Mean nearest-neighbour distance and density of crystals of space group F-43m

Consider the 8 crystals of space group F-43m in the table below, whose mean nearest-neighbour distance and density have been obtained from PBEsol calculations run in GPAW.

```
crystal      mean nearest-neighbour distance (Å)  density (g/cm³)
Lu4CdNi                                     2.84           10.635
Li2InPt                                     2.73            8.608
Ta4InTe4Se4                                 2.60            8.351
BaLaCd4                                     3.20            7.588
Co5CuS8                                     2.17            5.154
MgSc4ZnSe8                                  2.55            4.503
CsRbInCuCl6                                 2.70            3.985
KNaVF6                                      2.02            2.709
```

The density is highest for Lu4CdNi, at 10.635 g/cm³, and lowest for KNaVF6, at 2.709 g/cm³. If we order the crystals by density, the mean nearest-neighbour distance mostly increases along the list, so a higher density tends to come with a larger mean nearest-neighbour distance. Li2InPt and BaLaCd4 go against this tendency. Li2InPt has the higher density (8.608 g/cm³ against 7.588 g/cm³), yet its mean nearest-neighbour distance is smaller: 2.73 Å against 3.20 Å. A second exception appears when Co5CuS8 is compared with CsRbInCuCl6. Co5CuS8 has the higher density (5.154 g/cm³ against 3.985 g/cm³), yet its mean nearest-neighbour distance of 2.17 Å is smaller than the 2.70 Å found for CsRbInCuCl6.